Notes on films with (110) faces: density of states near the Fermi level, work function and mean nearest-neighbour distance

Calculations with PBEsol in Quantum ESPRESSO give the density of states near the Fermi level, work function and mean nearest-neighbour distance of 14 films with (110) faces. The table collects the results.

| crystal | crystal structure | film | DOS within 0.2 eV of the Fermi level (states/eV per atom) | work function (eV) | mean nearest-neighbour distance (Å) |
|---|---|---|---|---|---|
| Al2Ga3N5(110) | – | 8 Å, Al at the surface | 0.1 | 4.54 | 1.992 |
| FeCo(110) | CsCl type | 7.9 Å | 0.7 | 5.01 | 2.381 |
| MnNi2Ge(110) | Heusler | 6.1 Å | 0.6 | 4.67 | 2.423 |
| AlCoCuW(110) | P4mm | 5.9 Å | 1.0 | 4.67 | 2.424 |
| TiAlCo2(110) | – | 8 Å, Ti at the surface | 0.9 | 4.74 | 2.427 |
| Fe2CoMo(110) | – | 8 Å, Mo at the surface | 1.2 | 4.87 | 2.429 |
| TiAlRu2(110) | Heusler | 4.3 Å | 1.1 | 4.70 | 2.469 |
| AlNiCuRh(110) | Pmm2 | 4.3 Å | 1.0 | 4.97 | 2.498 |
| LiAl2Rh(110) | Heusler | 12.7 Å | 0.4 | 4.32 | 2.540 |
| ZrNi(110) | Cmcm | 9.3 Å | 0.8 | 3.02 | 2.559 |
| HfTiCuRu(110) | P4mm | 8.8 Å | 0.9 | 4.25 | 2.579 |
| Ti2AlMo(110) | Heusler | 8.9 Å | 1.0 | 4.47 | 2.642 |
| Ta(110) | bcc | 11.6 Å | 1.3 | 4.86 | 2.778 |
| Au(110) | bcc | 9.2 Å | 0.3 | 5.26 | 2.805 |

The work function spans a range from 3.02 eV for ZrNi(110) to 5.26 eV for Au(110). No clear connection between the work function and the density of states near the Fermi level can be seen here.

A similar work function does not imply a similar density of states near the Fermi level. For LiAl2Rh(110) the values are 4.32 eV and 0.4 states/eV per atom. For HfTiCuRu(110) they are 4.25 eV and 0.9 states/eV per atom. The 3 crystals that contain nickel have a mean work function of 4.22 eV. For the others, the mean is 4.70 eV.